**Calculated surface energy and mean nearest-neighbour distance of films with (11-20) faces that contain arsenic**

In this example we consider 7 films with (11-20) faces that contain arsenic. For each of them the surface energy and mean nearest-neighbour distance were calculated at the PET-OMat-S+D3(BJ) level using UPET, and the results are collected in the following table.

```
crystal            crystal structure   film  surface energy (J/m²)  mean nearest-neighbour distance (Å)
GaInAs2(11-20)                  P3m1  8.3 Å                  0.608                                2.504
GaInAsP(11-20)                   R3m  4.1 Å                  0.670                                2.405
GaInSbAs(11-20)                  R3m  6.5 Å                  0.671                                2.558
Ga3SbAs2(11-20)                 P3m1  6.3 Å                  0.728                                2.497
Al2GaSbAs2(11-20)               P3m1  8.3 Å                  0.761                                2.486
Al3In2AsP4(11-20)                R3m  8.0 Å                  0.915                                2.387
Ga3AsP2(11-20)                  P3m1  7.8 Å                  0.926                                2.363
```

Among these crystals, the mean nearest-neighbour distance is largest for GaInSbAs(11-20) and smallest for Ga3AsP2(11-20), with values of 2.558 Å and 2.363 Å respectively. The table suggests an inverse connection between mean nearest-neighbour distance and surface energy. Crystals with a larger mean nearest-neighbour distance usually show a lower surface energy. The trend does not hold for Ga3SbAs2(11-20) and GaInAsP(11-20). Although the mean nearest-neighbour distance of Ga3SbAs2(11-20) is larger (2.497 Å compared with 2.405 Å), its surface energy of 0.728 J/m² is higher than the 0.670 J/m² of GaInAsP(11-20).